**Sheets that contain sulfur: ionisation energy and electron affinity**

The table lists the ionisation energy and electron affinity of 6 sheets that contain sulfur, calculated with MS2 in VASP. Structural relaxation was done beforehand with PBE+D3(BJ), a different method from that of the calculations themselves.

| crystal | form | ionisation energy (eV) | electron affinity (eV) |
|---|---|---|---|
| WS2 | 2 layers | 5.42 | 3.934 |
| WMoSe2S2 | single layer | 5.57 | 3.968 |
| MoS2 | turned 180°, S over a hollow | 5.61 | 4.283 |
| MoSeS | single layer | 5.70 | 4.068 |
| PtSnS4 | 2 layers | 6.27 | 4.919 |
| ZrS2 | 5 layers | 6.48 | 5.417 |

Of the crystals in the table, ZrS2 has the highest ionisation energy at 6.48 eV, and WS2 has the lowest, at 5.42 eV. There is a tendency for a larger electron affinity to go with a higher ionisation energy. MoS2 and MoSeS go against this tendency. The electron affinity of MoS2 is larger (4.283 eV against 4.068 eV), while its ionisation energy is lower: 5.61 eV against 5.70 eV. Grouping the table shows a mean ionisation energy of 5.63 eV among the 3 crystals that contain molybdenum and of 6.06 eV among the remainder.